# A look at crystals that contain zinc through their maximum atomic spin moment and band gap on the k-point mesh

Using VASP and the PBE+U method, we computed the maximum atomic spin moment and band gap on the k-point mesh for 12 crystals that contain zinc, and the table gathers them in one place. Gaps under 0.1 eV are given as zero.

| crystal | structure | max. spin moment of an atom (μB) | gap on the k-point mesh (eV) |
|---|---|---|---|
| RbZnCrF6 | Imma | 2.91 | 3.2 |
| Rb4ZnFe3F12 | R-3m | 3.78 | 2.6 |
| ZnNi4O5 | C2/m | 1.75 | 2.4 |
| Ta2Mn2Zn2O9 | P-3c1 | 4.60 | 2.3 |
| V2ZnCoO7 | C2 | 2.67 | 2.1 |
| RbZn3FeF9 | P-6c2 | 3.79 | 1.9 |
| Zn2FeO3F | R-3c | 4.17 | 1.9 |
| Zn4CrAlO7 | P6_3/mmc | 3.03 | 1.8 |
| Ba3ZnCrO6 | R-3c | 2.04 | 1.3 |
| Zn4GaFeO7 | P6_3/mmc | 4.32 | 1.3 |
| VZnCuO4 | P4_122 | 1.10 | 0.0 |
| EuZn10Cd | I4_1/amd | 6.73 | 0.0 |

The maximum atomic spin moment ranges from 1.10 μB for VZnCuO4 up to 6.73 μB for EuZn10Cd. There is no evident pattern connecting the maximum atomic spin moment with the band gap on the k-point mesh among these crystals.

These results say nothing about whether each crystal can be made in practice, and some of the crystals exist only as calculated structures.